Below are 7 crystals that contain barium with their mean nearest-neighbour distance and maximum atomic spin moment, all computed with optB88-vdW using SIESTA.

\begin{tabular}{lrrr}
\hline
crystal & structure & mean nearest-neighbour distance (Å) & max. spin moment of an atom (μB) \\
\hline
BaFe2As2 & I4/mmm & 2.593 & 1.918 \\
BaSrLaRuO6 & R3 & 2.153 & 1.885 \\
BaCaRu2O6 & I-42m & 2.126 & 1.202 \\
Ba2TaRuO6 & P4/mmm & 2.170 & 0.548 \\
Ba2LaRuO6 & R-3 & 2.180 & 1.883 \\
Ba3VRhO7 & I4mm & 2.152 & 0.000 \\
BaCr2As2 & I4/mmm & 2.689 & 2.576 \\
\hline
\end{tabular}

The mean nearest-neighbour distance ranges from 2.126 Å for BaCaRu2O6 to 2.689 Å for BaCr2As2. Crystals with a larger maximum atomic spin moment tend to have a larger mean nearest-neighbour distance. The tendency fails for BaSrLaRuO6 compared with Ba2TaRuO6. Its maximum atomic spin moment is larger (1.885 μB against 0.548 μB), but its mean nearest-neighbour distance is smaller (2.153 Å against 2.170 Å).